# Calculated volume per atom and density of crystals that contain magnesium

We calculated the volume per atom and density of 16 crystals that contain magnesium with LDA, using ABINIT, and collect the results here. Only the mean atomic mass is not a calculated result. It is obtained from the chemical formula. LDA tends to give slightly smaller volumes than measurements do, and hence slightly higher densities.

| crystal | volume per atom (Å³) | density (g/cm³) | mean atomic mass (u) |
|---|---|---|---|
| MgTl (CsCl type) | 22.9 | 8.3 | 114.3 |
| LaMg (CsCl type) | 28.7 | 4.7 | 81.6 |
| MgZnO2 (P3m1) | 11.4 | 4.4 | 30.4 |
| Mg3Sb2 (P-3m1) | 24.9 | 4.2 | 63.3 |
| MgBr2 (CdI2 type) | 25.0 | 4.1 | 61.4 |
| MgTe (wurtzite) | 32.4 | 3.9 | 76.0 |
| MgSe (wurtzite) | 25.4 | 3.4 | 51.6 |
| KMgF3 (cubic perovskite) | 12.0 | 3.3 | 24.1 |
| MgO2 (R-3m) | 9.6 | 3.2 | 18.8 |
| MgS (rock salt) | 16.9 | 2.8 | 28.2 |
| MgSi (Cmcm) | 16.9 | 2.6 | 26.2 |
| MgSi (C2/m) | 16.9 | 2.6 | 26.2 |
| Mg5Se (Cm) | 21.8 | 2.5 | 33.4 |
| Mg3Si (Pmm2) | 18.8 | 2.2 | 25.2 |
| MgS (zinc blende) | 21.9 | 2.1 | 28.2 |
| MgS (wurtzite) | 21.9 | 2.1 | 28.2 |

Along MgS (wurtzite) 2.1 g/cm³, MgSe 3.4 g/cm³, MgTe 3.9 g/cm³, where one element moves down its group and the rest stays the same, the density goes up at every step. On the whole, a higher mean atomic mass goes with a higher density, but not in every case. Compare MgS (zinc blende) and MgO2. The mean atomic mass is higher for MgS (zinc blende) (28.2 u against 18.8 u), but the density of MgS (zinc blende) is lower (2.1 g/cm³ against 3.2 g/cm³), contrary to the trend. Why is MgS (zinc blende) less dense than MgO2 when its atoms are heavier? They take up more room, 21.9 Å³ per atom against 9.6 Å³, and that explains it.